# Calculated values of change in volume per atom and distance to the site's neighbours across molybdenum-doped crystals

For 14 molybdenum-doped crystals, we report the change in volume per atom and distance to the site's neighbours as obtained from calculations with PET-MAD-S 1.6, run in UPET.

| crystal | crystal structure | defect | change in volume (%) | mean distance to neighbours (Å) |
|---|---|---|---|---|
| V3Si | Pm-3n | Mo-doped, cell of 32 atoms | 0.6 | 2.74 |
| WSiGe | I4mm | Mo-doped, cell of 27 atoms | -0.1 | 2.66 |
| W2Si3Ge | Cmmm | Mo-doped, cell of 24 atoms | -0.1 | 2.61 |
| Nb3S4 | P6_3/m | Mo-doped, cell of 28 atoms | -0.5 | 2.59 |
| Cu3SbSe4 | I-42m | Mo-doped, cell of 32 atoms | -1.6 | 2.39 |
| Hf2CN | R-3m | Mo-doped, −0.5% biaxial strain in the (0001) plane, cell of 32 atoms | -0.5 | 2.29 |
| ZrHf2Ti2N5 | C2/m | Mo-doped, cell of 30 atoms | 0.3 | 2.25 |
| Hf3TiC4 | Pmmm | Mo-doped, cell of 32 atoms | -0.4 | 2.24 |
| HfTiCN | R3m | Mo-doped, cell of 28 atoms | -1.4 | 2.24 |
| Ta3CN2 | R32 | Mo-doped, cell of 24 atoms | -0.6 | 2.22 |
| TiTaNbC3 | I4mm | Mo-doped, cell of 30 atoms | -0.5 | 2.21 |
| WN | WC type | Mo-doped, cell of 36 atoms | -0.1 | 2.21 |
| TiNbC2 | R-3m | Mo-doped, cell of 28 atoms | -0.7 | 2.21 |
| ZrTiN2 | R-3m | Mo-doped, cell of 28 atoms | 0.1 | 2.21 |

No clear trend connects the distance to the site's neighbours with the change in volume per atom here. Averaged over the 3 crystals that contain silicon, the distance to the site's neighbours is 2.67 Å. For the remaining crystals the mean is 2.28 Å. A close match in distance to the site's neighbours does not imply a close match in change in volume per atom, as the comparison of Mo-doped ZrHf2Ti2N5 and Mo-doped HfTiCN shows: their distances to the site's neighbours are 2.25 Å and 2.24 Å, their changes in volume per atom 0.3 % and -1.4 %.